For 15 crystals that contain chromium, the densities of states near the Fermi level were calculated with LDA in GPAW and are given in the table. Before these calculations, each structure was relaxed with r2SCAN. Unlike the other columns, the mean atomic mass needs no calculation beyond the formula.

```
crystal,mean atomic mass (u),DOS within 0.2 eV of the Fermi level (states/eV per atom)
CrB4 (Pnnm),19.0,0.09
Hf4CrN5 (I4/m),83.6,0.46
TaCrMo2P4 (Pmm2),68.6,0.49
TiCrC2 (R-3m),31.0,0.51
Ti4CrN5 (I4/m),31.3,0.54
Cr3NiBi4 (P-3m1),131.3,0.56
Cr6InSi (Pm-3),56.9,0.63
VCrWN3 (P3m1),54.8,0.64
CrWMoN3 (P3m1),62.3,0.69
CrCo2Ge (Heusler),60.6,0.72
Cr5W3 (Cmm2),101.4,0.73
CrMoSiC (R3m),47.0,0.87
Cr3Re (P4/mmm),85.5,1.07
Nb2Cr3Mo (R-3m),73.0,1.25
Cr2AlGe (P6_3/mmc),50.9,1.25
```

In this table, mean atomic mass and density of states near the Fermi level show no clear relation.

Whether each of these crystals can be made is not shown by such calculations. Some of them exist only on paper.